Below: volume per atom and density for 14 crystals that contain strontium, as calculated with PBEsol in VASP 6.6.1. Unlike the other columns, the mean atomic mass followed directly from the formula.

| crystal | structure | volume per atom (Å³) | density (g/cm³) | mean atomic mass (u) |
|---|---|---|---|---|
| SrPtAs | P6_3/mmc | 23.2 | 8.5 | 119.2 |
| SrRu4Sb12 | Im-3 | 23.6 | 8.1 | 114.9 |
| SrHfO3 | cubic perovskite | 13.7 | 7.6 | 62.8 |
| SrPd3Se4 | P-43m | 21.4 | 7.0 | 90.3 |
| SrNbO3 | cubic perovskite | 13.0 | 5.9 | 45.7 |
| Sr2H3I | P-3m1 | 19.0 | 4.5 | 50.9 |
| SrGe2Se3 | P3m1 | 29.8 | 4.4 | 78.3 |
| SrO | wurtzite | 20.1 | 4.3 | 51.8 |
| Ba3Sr | Fm-3m | 57.6 | 3.6 | 124.9 |
| SrSi2 | P4_332 | 22.9 | 3.5 | 47.9 |
| BaSr | Cmmm | 55.4 | 3.4 | 112.5 |
| SrC2 | I4/mmm | 18.5 | 3.3 | 37.2 |
| RbSr3 | Fm-3m | 58.0 | 2.5 | 87.1 |
| SrCa | WC type | 46.6 | 2.3 | 63.8 |

At the top of the range for volume per atom stood RbSr3 with 58.0 Å³, and at the bottom stood SrNbO3 with 13.0 Å³. Crystals with a larger volume per atom mostly had a higher mean atomic mass as well. One case ran the other way: RbSr3, with the larger volume per atom (58.0 Å³ against 23.2 Å³ for SrPtAs), had a mean atomic mass of 87.1 u, lower than the 119.2 u of SrPtAs. The volume per atom of SrPtAs (23.2 Å³) was close to that of SrSi2 (22.9 Å³). Their mean atomic mass still differed clearly, at 119.2 u against 47.9 u. Mean volume per atom: 15.6 Å³ for the 3 crystals that contain oxygen, 34.2 Å³ for the others.